With PBEsol in VASP 6.6.1, the effective electron mass, effective hole mass and band gap were calculated for 10 crystals that contain antimony. The table collects the results. The mean atomic mass is not a result of the calculations. It follows directly from the chemical formula.

| crystal | structure | electron mass (mₑ) | hole mass (mₑ) | band gap (eV) | mean atomic mass (u) |
|---|---|---|---|---|---|
| GaB2Sb3 | Cc | 0.281 | 0.167 | 0.297 | 76.1 |
| Na3Sb | P6_3/mmc | 0.064 | 0.180 | 0.430 | 47.7 |
| Mg2Ge2SbAs3 | C2 | 0.057 | 0.106 | 0.463 | 67.5 |
| Al4SbAs3 | R3m | 0.319 | 0.249 | 0.564 | 56.8 |
| B4Sb3P | P-43m | 0.316 | 0.354 | 0.753 | 54.9 |
| InCdSbS4 | I-4 | 0.593 | 0.649 | 0.826 | 68.2 |
| Cs3Sb | Fm-3m | 0.159 | 0.645 | 0.835 | 130.1 |
| Na2NbSbO6 | P4/mmm | 0.256 | 1.512 | 1.009 | 35.7 |
| Cs4NaLiSb2Cl12 | I4/mmm | 0.227 | 0.331 | 1.030 | 61.5 |
| K2LiSbI6 | Fm-3m | 0.334 | 0.729 | 1.627 | 96.8 |

The largest band gap in the table belongs to K2LiSbI6, at 1.627 eV, and the smallest to GaB2Sb3, at 0.297 eV. Sorting by band gap brings out a trend: the effective hole mass is mostly larger where the band gap is larger, even if not in every case. For Cs4NaLiSb2Cl12 and InCdSbS4 the tendency is reversed: band gap 1.030 eV against 0.826 eV, effective hole mass 0.331 mₑ against 0.649 mₑ, so Cs4NaLiSb2Cl12 has the larger band gap but the smaller effective hole mass.